Calculated values of elastic constant C12 and elastic constant C33 across crystals that contain lithium

The table below lists the calculated elastic constant C12 and elastic constant C33 of 14 crystals that contain lithium. All values were obtained with PBEsol in VASP.

| crystal | structure | C12 (GPa) | C33 (GPa) |
|---|---|---|---|
| LiLa2Rh2 | P4/mbm | 57.4 | 112 |
| Li2As2C | I4/mmm | 10.2 | 16 |
| LiBiCl6 | R-3 | 6.4 | 36 |
| LiIO3 | P6_3 | 34.7 | 59 |
| LiAu3O2 | R-3m | 94.6 | 101 |
| Li4PbSe2I2 | P4/mmm | 22.2 | 36 |
| LiGeBSe4 | I-4 | 12.7 | 49 |
| LiIn3O2 | R-3m | 50.2 | 74 |
| LiInS2 | I4_1/amd | 29.1 | 81 |
| LiGaPb2O6 | P-31m | 127.4 | 203 |
| NaLiAsPN4 | I-4 | 40.1 | 129 |
| LiO | P6_3/mmc | 59.9 | 181 |
| Li3TaSe3S | R3m | 4.9 | 15 |
| KLiHgTe2 | I-4m2 | 6.9 | 38 |

The elastic constant C12 and the elastic constant C33 largely move together, so a higher elastic constant C12 mostly comes with a higher elastic constant C33. An exception is LiAu3O2: its elastic constant C12 is higher than that of NaLiAsPN4 (94.6 GPa against 40.1 GPa), yet its elastic constant C33 is lower (101 GPa against 129 GPa). The values of the elastic constant C12 span from 4.9 GPa, found for Li3TaSe3S, to 127.4 GPa, found for LiGaPb2O6. The mean elastic constant C12 is 73.4 GPa among the 5 crystals that contain oxygen and 21.1 GPa among the rest.